# The distance to the site's neighbours and gap between filled and empty levels of arsenic-doped crystals that contain phosphorus from calculation

Calculated values of distance to the site's neighbours and gap between filled and empty levels for 13 arsenic-doped crystals that contain phosphorus are collected in the table. All calculations used PBE and were run in VASP.

| crystal | crystal structure | defect | mean distance to neighbours (Å) | gap between filled and empty levels (eV) |
|---|---|---|---|---|
| Li3PO4 | Pmn2_1 | As-doped, cell of 32 atoms | 1.7221 | 4.90 |
| CdSnSbP | R3m | As-doped, cell of 28 atoms | 2.6643 | 0.00 |
| AlGa2B2P5 | R3m | As-doped, cell of 30 atoms | 2.3764 | 0.58 |
| MgCdPI | P3m1 | As-doped, −1% biaxial strain in the (0001) plane, cell of 36 atoms | 2.5654 | 0.35 |
| Ba3Zn3P2TeO14 | P321 | As-doped, cell of 46 atoms | 1.7230 | 2.72 |
| LiPSe2 | Cc | As-doped, +2.4% biaxial strain in the (100) plane, cell of 32 atoms | 2.3491 | 0.00 |
| Ga3In2P5 | Imm2 | As-doped, cell of 30 atoms | 2.4905 | 0.83 |
| SiP | – | As-doped, sheet, cell of 36 atoms | 2.3912 | 1.85 |
| Al3In3Sb4P2 | P3m1 | As-doped, cell of 36 atoms | 2.7017 | 0.00 |
| AlP | zinc blende | As-doped, cell of 54 atoms | 2.4480 | 1.61 |
| In4SbP3 | P-43m | As-doped, cell of 32 atoms | 2.6915 | 0.00 |
| AlGaIn4P6 | Pm | As-doped, cell of 24 atoms | 2.5760 | 0.75 |
| SnP2O7 | P-1 | As-doped, cell of 40 atoms | 2.2802 | 1.22 |

The gap between filled and empty levels broadly decreases as the distance to the site's neighbours increases across the table. Compared with As-doped LiPSe2, As-doped AlGaIn4P6 has a larger distance to the site's neighbours (2.5760 Å against 2.3491 Å) but a larger gap between filled and empty levels (0.75 eV against 0.00 eV), contrary to the trend. As-doped Li3PO4 and As-doped Ba3Zn3P2TeO14 have nearly the same distance to the site's neighbours, 1.7221 Å and 1.7230 Å, but clearly different values of gap between filled and empty levels, 4.90 eV and 2.72 eV.